Calculated outward shift of the neighbours and maximum shift of a host atom of point defects in crystals that contain thallium

What follows is a table of 10 point defects in crystals that contain thallium with their outward shift of the neighbours and maximum shift of a host atom, each value calculated with PBEsol in the unnamed code.

```json
[
  {"crystal": "YbTlSeS", "crystal structure": "R3m", "defect": "S-on-Se antisite, cell of 28 atoms", "mean outward shift of neighbours (Å)": -0.063, "max. shift of a host atom (Å)": 0.072},
  {"crystal": "Tl2Au", "crystal structure": "I4/mcm", "defect": "Au vacancy, cell of 23 atoms", "mean outward shift of neighbours (Å)": -0.083, "max. shift of a host atom (Å)": 0.087},
  {"crystal": "TlPd3", "crystal structure": "I4/mmm", "defect": "Pd vacancy (site 1 of 3), cell of 31 atoms", "mean outward shift of neighbours (Å)": -0.032, "max. shift of a host atom (Å)": 0.093},
  {"crystal": "Tl2SiF6", "crystal structure": "Fm-3m", "defect": "F vacancy, cell of 35 atoms", "mean outward shift of neighbours (Å)": 0.133, "max. shift of a host atom (Å)": 0.133},
  {"crystal": "RbTlTe", "crystal structure": "Pnma", "defect": "Tl-on-Rb antisite, cell of 24 atoms", "mean outward shift of neighbours (Å)": -0.061, "max. shift of a host atom (Å)": 0.139},
  {"crystal": "TlAgTe", "crystal structure": "Pnma", "defect": "Tl vacancy, cell of 23 atoms", "mean outward shift of neighbours (Å)": -0.031, "max. shift of a host atom (Å)": 0.148},
  {"crystal": "ZrTlCuN2", "crystal structure": "P-4m2", "defect": "Cu vacancy, cell of 39 atoms", "mean outward shift of neighbours (Å)": 0.097, "max. shift of a host atom (Å)": 0.210},
  {"crystal": "Tl2O", "crystal structure": "–", "defect": "Tl vacancy, sheet, cell of 35 atoms", "mean outward shift of neighbours (Å)": 0.215, "max. shift of a host atom (Å)": 0.216},
  {"crystal": "Cr2Tl", "crystal structure": "I4/mmm", "defect": "Tl-on-Cr antisite, cell of 27 atoms", "mean outward shift of neighbours (Å)": 0.227, "max. shift of a host atom (Å)": 0.244},
  {"crystal": "ScTlS2", "crystal structure": "P6_3/mmc", "defect": "Sc vacancy, +1% biaxial strain in the (0001) plane, cell of 31 atoms", "mean outward shift of neighbours (Å)": 0.010, "max. shift of a host atom (Å)": 0.657}
]
```

The Tl-on-Cr antisite in Cr2Tl comes out with the largest outward shift of the neighbours in the table (0.227 Å), and the Au vacancy in Tl2Au with the smallest outward shift of the neighbours (−0.083 Å). The outward shift of the neighbours follows the maximum shift of a host atom fairly well, in the sense that crystals whose maximum shift of a host atom is larger mostly have a larger outward shift of the neighbours too. The Tl vacancy in TlAgTe and the F vacancy in Tl2SiF6 go against the trend. With a maximum shift of a host atom of 0.148 Å, the Tl vacancy in TlAgTe lies above the F vacancy in Tl2SiF6 at 0.133 Å, while its outward shift of the neighbours is smaller, at −0.031 Å against 0.133 Å. The Sc vacancy in ScTlS2 and the Tl vacancy in Tl2O go against it too, since the Sc vacancy in ScTlS2 has the larger maximum shift of a host atom (0.657 Å against 0.216 Å) and yet its outward shift of the neighbours is smaller than that of the Tl vacancy in Tl2O (0.010 Å against 0.215 Å).